Crystals of space group P-43m and their calculated estimated Vickers hardness, longitudinal speed of sound and density

Calculations with PBEsol in GPAW supply the estimated Vickers hardness, longitudinal speed of sound and density of the 12 crystals of space group P-43m shown below.

```
crystal   estimated Vickers hardness (GPa)  longitudinal speed of sound (km/s)  density (g/cm³)
Si3C5                                 32.9                              12.864              3.3
Si7C                                  10.5                               8.992              2.5
Al3BP4                                 8.7                               8.446              2.5
Al3InN4                               14.4                               8.317              4.5
Al4AsP3                                6.6                               7.224              2.7
Al4As3P                                6.2                               6.206              3.4
AlIn3P4                                5.3                               5.277              4.3
Al3InAs4                               5.4                               5.205              4.3
Al4Sb3As                               4.7                               4.895              4.1
Ga3InAs4                               5.3                               4.533              5.3
In4SbAs3                               3.7                               3.885              5.7
In4Sb3P                                3.4                               3.758              5.6
```

- The density of Al3BP4 is 2.5 g/cm³, that of Al3InN4 is 4.5 g/cm³, even though the two crystals hardly differ in longitudinal speed of sound (8.446 km/s and 8.317 km/s).
- As a rule, the longitudinal speed of sound and the density move in opposite directions in this table, although individual crystals may depart from this.
- Compare Al3InN4 and Al4Sb3As: the longitudinal speed of sound is higher for Al3InN4 (8.317 km/s against 4.895 km/s), whereas the density of Al3InN4 is higher (4.5 g/cm³ against 4.1 g/cm³). This does not follow the tendency.
- Averaged over the 6 crystals that contain indium, the density amounts to 5.0 g/cm³. For the others, the average is 3.1 g/cm³.